Crystals of space group I4/mmm: effective hole mass and lattice parameter a

For this table we took 9 crystals of space group I4/mmm and ran AM05 calculations in SIESTA to get their effective hole mass and lattice parameter a.

```
crystal      hole mass (mₑ)   a (Å)
Na2NiO2               2.471  4.5304
Li2SiN2               1.352  3.7544
SrCu2S2               1.247  3.7571
Li2CN2                1.198  3.7894
Li2GeN2               1.163  3.8148
Rb2HgF4               0.843  4.5658
Cs4RbCa2As3           0.699  5.4382
Sc2SeO2               0.473  3.5935
Pb5Te4S               0.123  4.5241
```

- Na2NiO2 stood out with the largest effective hole mass of the set, 2.471 mₑ, and Pb5Te4S with the smallest effective hole mass, 0.123 mₑ.
- Here effective hole mass did not follow lattice parameter a in either direction in any clear way.
- In the series Li2CN2 1.198 mₑ, Li2SiN2 1.352 mₑ, Li2GeN2 1.163 mₑ, with only one element changed down a group, the effective hole mass did not rise or fall all the way through.